## Calculated maximum shift of a host atom, density of states near the Fermi level and outward shift of the neighbours for point defects in crystals that contain zirconium

Calculations with PBEsol in VASP 6.6.1 gave the maximum shift of a host atom, density of states near the Fermi level and outward shift of the neighbours of 12 point defects in crystals that contain zirconium shown in the table.

```
crystal    crystal structure                                      defect  max. shift of a host atom (Å)  DOS within 0.4 eV of the Fermi level (states/eV per atom)  mean outward shift of neighbours (Å)
ZrHf3C2N2               P4mm  Hf vacancy (site 3 of 3), cell of 31 atoms                           0.11                                                      0.177                                  0.11
ZrHf4N5                 R-3m  Hf vacancy (site 1 of 2), cell of 39 atoms                           0.10                                                      0.262                                  0.09
Zr2AlC              P6_3/mmc                 C vacancy, cell of 31 atoms                           0.06                                                      0.485                                  0.06
ZrHf4CN4                 R3m   N vacancy (site 1 of 4), cell of 29 atoms                           0.08                                                      0.280                                  0.06
ZrN                rock salt                Zr vacancy, cell of 31 atoms                           0.06                                                      0.317                                  0.06
ZrHfN2                  R-3m                 N vacancy, cell of 27 atoms                           0.06                                                      0.330                                  0.06
ZrTa4C5                 R-3m                Zr vacancy, cell of 39 atoms                           0.07                                                      0.288                                  0.05
ZrHf5N6                 P2/m   N vacancy (site 4 of 4), cell of 23 atoms                           0.05                                                      0.304                                  0.04
ZrHfMo4                F-43m                Zr vacancy, cell of 23 atoms                           0.01                                                      0.789                                 -0.01
ZrZn2Ga               P4/mmm         Zn-on-Ga antisite, cell of 32 atoms                           0.04                                                      0.359                                 -0.02
ZrHfTiN3                P2/m         Hf-on-Zr antisite, cell of 24 atoms                           0.03                                                      0.340                                 -0.03
ZrCo2Si2              I4/mmm                Co vacancy, cell of 24 atoms                           0.25                                                      0.579                                 -0.25
```

In most cases, the larger the outward shift of the neighbours, the lower the density of states near the Fermi level. One exception: outward shift of the neighbours is 0.06 Å for the C vacancy in Zr2AlC and 0.04 Å for the N vacancy in ZrHf5N6, while density of states near the Fermi level is 0.485 states/eV per atom for the C vacancy in Zr2AlC and 0.304 states/eV per atom for the N vacancy in ZrHf5N6, so the density of states near the Fermi level of the C vacancy in Zr2AlC is higher despite its larger outward shift of the neighbours. Mean density of states near the Fermi level: 0.287 states/eV per atom for the 7 crystals that contain nitrogen, 0.500 states/eV per atom for the rest. The highest density of states near the Fermi level in the table is that of the Zr vacancy in ZrHfMo4 (0.789 states/eV per atom), the lowest that of the Hf vacancy in ZrHf3C2N2 (0.177 states/eV per atom).